# Computed work function and surface energy for a set of films with (11-20) faces

The table lists the work function and surface energy of 11 films with (11-20) faces, which I calculated with PBE in CP2K 2026.2.

```
crystal	crystal structure	film	work function (eV)	surface energy (J/m²)
SrGe2(11-20)	CdI2 type	6.3 Å	3.6	0.600
YTe(11-20)	NiAs type	10.6 Å	3.0	0.713
Al(11-20)	hcp	4.3 Å	4.4	0.977
Si9Pb(11-20)	R3m	7.9 Å	4.6	1.162
Al4CoRh(11-20)	R-3m	6.1 Å	4.4	1.436
HfSi(11-20)	NiAs type	3.7 Å	5.0	1.480
ZrHf3(11-20)	P-6m2	9.6 Å	3.2	1.810
HfSiC2(11-20)	R3m	5.0 Å	3.5	1.884
LiCoO2(11-20)	R-3m	4.3 Å	4.4	2.127
Hf3N2(11-20)	R3m	8.0 Å	3.4	2.275
TaN(11-20)	WC type	13.3 Å	4.5	3.164
```

The work function ranges from 3.0 eV for YTe(11-20) to 5.0 eV for HfSi(11-20). I find no clear link between the work function and the surface energy in this set.